Films with (010) faces: electron affinity and band gap

Here are electron affinity and band gap of 10 films with (010) faces. Every number comes from an HSE06@PBE calculation in GPAW 26.7.0. The structures had been relaxed with PBEsol beforehand.

\begin{tabular}{lrrrr}
\hline
crystal & crystal structure & film & electron affinity (eV) & band gap (eV) \\
\hline
CaCdS2O8(010) & Amm2 & 3.5 Å & 3.5 & 5.088 \\
LaLuY2O6(010) & – & 8 Å, Lu at the surface & 1.7 & 4.087 \\
YTlBr4(010) & Cmmm & 15.7 Å & 3.0 & 4.006 \\
Al3InN4(010) & Cm & 8.0 Å & 3.5 & 2.818 \\
Ga3InN4(010) & Cm & 6.5 Å & 4.1 & 2.335 \\
RbTlTe(010) & Pnma & 10.2 Å & 2.3 & 1.831 \\
GaInN2(010) & Pmc2\_1 & 5.8 Å & 4.2 & 1.818 \\
Al2GaInP4(010) & Cm & 9.8 Å & 4.2 & 1.710 \\
Al3As2P(010) & Cc & 11.9 Å & 4.2 & 1.681 \\
IrSbTe(010) & Pca2\_1 & 12.8 Å & 4.4 & 0.906 \\
\hline
\end{tabular}

The electron affinity of IrSbTe(010) is the largest in the set (4.4 eV), and that of LaLuY2O6(010) is the smallest (1.7 eV). There is an inverse tendency between band gap and electron affinity. Where the band gap is larger, the electron affinity is mostly smaller.

CaCdS2O8(010) goes against this: its band gap is larger than that of RbTlTe(010) (5.088 eV against 1.831 eV), yet its electron affinity is larger (3.5 eV against 2.3 eV). RbTlTe(010) and GaInN2(010) have nearly the same band gap (1.831 eV and 1.818 eV) but clearly different electron affinity (2.3 eV and 4.2 eV). Mean electron affinity: 4.2 eV for the 3 crystals that contain gallium, 3.2 eV for the remaining ones.